**Table of mean nearest-neighbour distance and surface energy for films with (001) faces**

For 13 films with (001) faces, mean nearest-neighbour distance and surface energy were computed at the PBE level with VASP, as listed below.

| crystal | crystal structure | film | mean nearest-neighbour distance (Å) | surface energy (J/m²) |
|---|---|---|---|---|
| YBi(001) | rock salt | 9.5 Å | 3.107 | 0.485 |
| LaSe(001) | rock salt | 9.2 Å | 2.965 | 0.455 |
| SnSb(001) | rock salt | 6.2 Å | 2.951 | 0.142 |
| CdSb4(001) | P2_1/c | 18.1 Å | 2.855 | 0.253 |
| InAs(001) | rock salt | 8.6 Å | 2.836 | 0.331 |
| IrRu(001) | Pmmn | 9.5 Å | 2.631 | 3.503 |
| PdSi(001) | P4/nmm | 15.1 Å | 2.463 | 0.911 |
| CoSb2(001) | P2_1/c | 5.8 Å | 2.463 | 0.712 |
| CoSbS(001) | P2_13 | 8.8 Å | 2.297 | 0.805 |
| ScN(001) | rock salt | 13.5 Å | 2.216 | 1.178 |
| ZnBi2O6(001) | P4_2/mnm | 9.9 Å | 2.076 | 1.393 |
| TiB(001) | Pnma | 4.6 Å | 1.970 | 3.000 |
| RhO2(001) | rutile | 6.2 Å | 1.897 | 1.709 |

A higher surface energy tends to go with a smaller mean nearest-neighbour distance in this set. Compare IrRu(001) with ScN(001): surface energy 3.503 J/m² and 1.178 J/m², mean nearest-neighbour distance 2.631 Å and 2.216 Å. Here the higher surface energy comes with the larger mean nearest-neighbour distance. YBi(001) is another exception. Its surface energy is higher than that of CdSb4(001) (0.485 J/m² against 0.253 J/m²), yet its mean nearest-neighbour distance is larger than that of CdSb4(001) (3.107 Å against 2.855 Å). Of all entries, YBi(001) reaches the largest mean nearest-neighbour distance (3.107 Å), while RhO2(001) has the smallest (1.897 Å).